Fermi velocity, density of states near the Fermi level and lattice parameter a of crystals of space group Pmmm

I ran AM05 calculations in VASP for 11 crystals of space group Pmmm, and the table gives the resulting Fermi velocity, density of states near the Fermi level and lattice parameter a.

```
crystal   mean Fermi velocity (×10⁵ m/s)  DOS within 0.2 eV of the Fermi level (states/eV per atom)  a (Å)
Zn2NiCu                              6.7                                                       0.39   2.65
CuPd3                                2.4                                                       1.39   2.71
MnCoPd2                              3.0                                                       0.86   2.71
CuPt3                                2.7                                                       1.33   2.72
NbPtSi2                              5.0                                                       0.57   3.23
AlAgPtRh                             3.5                                                       0.77   3.60
AlCuAgPt                             7.0                                                       0.37   3.60
AlNiAgPt                             4.0                                                       0.27   3.68
InCuAgRu                             3.3                                                       0.74   3.71
InCuAgRh                             6.9                                                       0.23   3.81
InCuAgIr                             6.8                                                       0.27   3.82
```

Crystals with a higher density of states near the Fermi level mostly had a lower Fermi velocity. This did not hold for Zn2NiCu compared with AlNiAgPt. With a higher density of states near the Fermi level of 0.39 states/eV per atom against 0.27 states/eV per atom, Zn2NiCu still had a higher Fermi velocity, 6.7 ×10⁵ m/s against 4.0 ×10⁵ m/s. Taking only the 6 crystals that contain silver, I got a mean density of states near the Fermi level of 0.44 states/eV per atom. The others gave a mean of 0.91 states/eV per atom.